Density of states near the Fermi level, elastic constant C33 and elastic constant C12 of crystals that contain germanium

Below are 10 crystals that contain germanium. For each, the table gives density of states near the Fermi level, elastic constant C33 and elastic constant C12 as calculated with PBEsol in CP2K.

<table>
<tr><th>crystal</th><th>structure</th><th>DOS within 0.2 eV of the Fermi level (states/eV per atom)</th><th>C33 (GPa)</th><th>C12 (GPa)</th></tr>
<tr><td>BaPd2GeP</td><td>P4mm</td><td>0.51</td><td>115</td><td>54.7</td></tr>
<tr><td>CuGeTeSe</td><td>P4/mmm</td><td>0.48</td><td>125</td><td>73.8</td></tr>
<tr><td>Lu2AgGe2</td><td>P4/mbm</td><td>0.45</td><td>152</td><td>62.6</td></tr>
<tr><td>PtGeTeSe</td><td>P4/mmm</td><td>0.38</td><td>210</td><td>114.8</td></tr>
<tr><td>HfZn2Ge</td><td>P4/mmm</td><td>0.37</td><td>146</td><td>83.1</td></tr>
<tr><td>W2SiGe</td><td>P-6m2</td><td>0.33</td><td>399</td><td>137.2</td></tr>
<tr><td>NbGe2</td><td>I4/mmm</td><td>0.32</td><td>314</td><td>123.1</td></tr>
<tr><td>CdGeBiN</td><td>P3m1</td><td>0.22</td><td>84</td><td>37.1</td></tr>
<tr><td>Ge2SnPb</td><td>P-4m2</td><td>0.13</td><td>61</td><td>19.1</td></tr>
<tr><td>GeSnPCl</td><td>R3m</td><td>0.07</td><td>66</td><td>28.3</td></tr>
</table>

Elastic constant C33 and elastic constant C12 tend to rise together. Where the elastic constant C33 is higher, the elastic constant C12 is mostly higher. Lu2AgGe2 goes against this: its elastic constant C33 is higher than that of CuGeTeSe (152 GPa against 125 GPa), yet its elastic constant C12 is lower (62.6 GPa against 73.8 GPa). The elastic constant C12 of W2SiGe is 137.2 GPa, the highest here. The elastic constant C12 of Ge2SnPb is 19.1 GPa, the lowest here.